# Calculated change in volume per atom and gap between filled and empty levels of silver-doped crystals that contain oxygen

For 17 silver-doped crystals that contain oxygen, the change in volume per atom and gap between filled and empty levels were computed with r2SCAN. The program used was the unnamed code. The table summarises the results.

| crystal | crystal structure | defect | change in volume (%) | gap between filled and empty levels (eV) |
|---|---|---|---|---|
| CaHf2PbO6 | Imm2 | Ag-doped, cell of 40 atoms | -0.3 | 0.0 |
| BaTiO3 | Amm2 | Ag-doped, cell of 40 atoms | 0.7 | 0.0 |
| SrSiO3 | cubic perovskite | Ag-doped, cell of 40 atoms | -0.6 | 0.0 |
| WO3 | P4/ncc | Ag-doped, cell of 32 atoms | -0.9 | 0.0 |
| MgTa2O6 | P4_2/mnm | Ag-doped, cell of 36 atoms | 2.0 | 0.0 |
| Ti3PbO7 | P2_1/m | Ag-doped, cell of 44 atoms | -0.7 | 0.1 |
| ZnWO4 | P2/c | Ag-doped, cell of 24 atoms | 3.7 | 0.1 |
| MnNiHO3 | Cmc2_1 | Ag-doped, cell of 24 atoms | 2.1 | 0.3 |
| SnO2 | Pbcn | Ag-doped, cell of 24 atoms | 0.0 | 0.3 |
| Cd2SnO4 | Pbam | Ag-doped, cell of 28 atoms | 0.1 | 0.5 |
| BiFeO3 | R3c | Ag-doped, cell of 30 atoms | -3.4 | 0.6 |
| ZrO2 | Pca2_1 | Ag-doped, cell of 24 atoms | 0.0 | 0.6 |
| Ta2O5 | C2/c | Ag-doped, cell of 28 atoms | -0.9 | 0.7 |
| CaAl2O4 | P2_1/m | Ag-doped, cell of 28 atoms | 0.5 | 0.8 |
| BaCu2O2 | I4_1/amd | Ag-doped, cell of 30 atoms | 1.1 | 1.7 |
| KSbO3 | R-3 | Ag-doped, cell of 40 atoms | 0.4 | 2.6 |
| LaYCuAuO4 | P-6m2 | Ag-doped, cell of 48 atoms | 0.6 | 2.7 |

The change in volume per atom ranges from -3.4 % for Ag-doped BiFeO3 to 3.7 % for Ag-doped ZnWO4. In this table, change in volume per atom and gap between filled and empty levels show no clear relation to each other.